This entry gives the calculated electron affinity, band gap and ionisation energy for 13 films with (11-20) faces, obtained with HSE06@PBE in GPAW 26.7.0. A separate method, LDA, supplies the relaxed crystal structures used here.

```
crystal,crystal structure,film,electron affinity (eV),band gap (eV),ionisation energy (eV)
BaCa2Sb2(11-20),P-3m1,5.1 Å,2.131,1.82,4.0
HfSiC2(11-20),P3m1,8.3 Å,2.163,2.01,4.2
Pb2SeS(11-20),R3m,8.4 Å,3.278,1.66,4.9
In3AsP2(11-20),P3m1,8.3 Å,3.653,1.82,5.5
Ga3AsP2(11-20),P3m1,5.8 Å,4.781,0.84,5.6
ZnTe(11-20),wurtzite,8.5 Å,2.769,3.03,5.8
Al2AsP(11-20),P3m1,9.8 Å,3.613,2.37,6.0
YAgSe2(11-20),P3m1,4.1 Å,3.150,2.85,6.0
K2ICl(11-20),R-3m,6.8 Å,1.428,4.57,6.0
MgZnO2(11-20),R-3m,5.9 Å,3.368,2.84,6.2
ZnSiN2(11-20),R3m,6.1 Å,3.720,2.85,6.6
GaAlN2(11-20),P3m1,9.4 Å,2.935,3.72,6.7
AlGaO3(11-20),R3c,7.3 Å,4.240,4.10,8.3
```

The ionisation energy ranges from 4.0 eV for BaCa2Sb2(11-20) to 8.3 eV for AlGaO3(11-20). The band gap and the ionisation energy mostly rise together: a larger band gap usually comes with a higher ionisation energy.

Against the trend, the ionisation energy of HfSiC2(11-20) is lower than that of Ga3AsP2(11-20), 4.2 eV against 5.6 eV, although its band gap is larger, 2.01 eV against 0.84 eV. The tendency fails for ZnTe(11-20) and MgZnO2(11-20) too. Here ZnTe(11-20) has the larger band gap, 3.03 eV against 2.84 eV, but its ionisation energy (5.8 eV) is lower than that of MgZnO2(11-20) (6.2 eV). The mean ionisation energy is 7.0 eV for the 3 crystals that contain aluminium and 5.5 eV for all other entries.